Crystals of space group Cm that contain phosphorus: band gaps

We consider 10 crystals of space group Cm that contain phosphorus. Their band gaps, given in the table, are results of TPSS calculations carried out in VASP. The crystal structures used here had previously been relaxed with PBE. The mean atomic mass in the table is not a result of the calculations. It follows directly from the chemical formula.

| crystal | mean atomic mass (u) | band gap (eV) |
|---|---|---|
| AlGa2InP4 | 50.6 | 1.54 |
| Al5GaAs4P2 | 47.2 | 1.48 |
| AlB5P6 | 22.2 | 1.03 |
| AlIn5P6 | 65.6 | 0.97 |
| AlIn4AsP4 | 68.5 | 0.72 |
| AlIn4SbP4 | 73.2 | 0.15 |
| GaIn2Sb2P | 95.6 | 0.00 |
| AlIn4AuAs5P | 90.7 | 0.00 |
| Nb3AsP2 | 69.3 | 0.00 |
| AlIn4BiP4 | 81.9 | 0.00 |

The series AlIn4AsP4 0.72 eV, AlIn4SbP4 0.15 eV, AlIn4BiP4 0.00 eV differs only in one element, taken from successive rows of the same group. Along it, the band gap decreases throughout. A larger band gap is generally accompanied by a lower mean atomic mass in this table. Consider, as a counterexample, AlGa2InP4 and AlB5P6. The band gap is 1.54 eV for AlGa2InP4 and 1.03 eV for AlB5P6, whereas the mean atomic mass is 50.6 u and 22.2 u, so the mean atomic mass of AlGa2InP4 is higher despite its larger band gap. If we separate the 3 crystals that contain gallium from the rest, we find a mean band gap of 1.01 eV for them and of 0.41 eV for the others.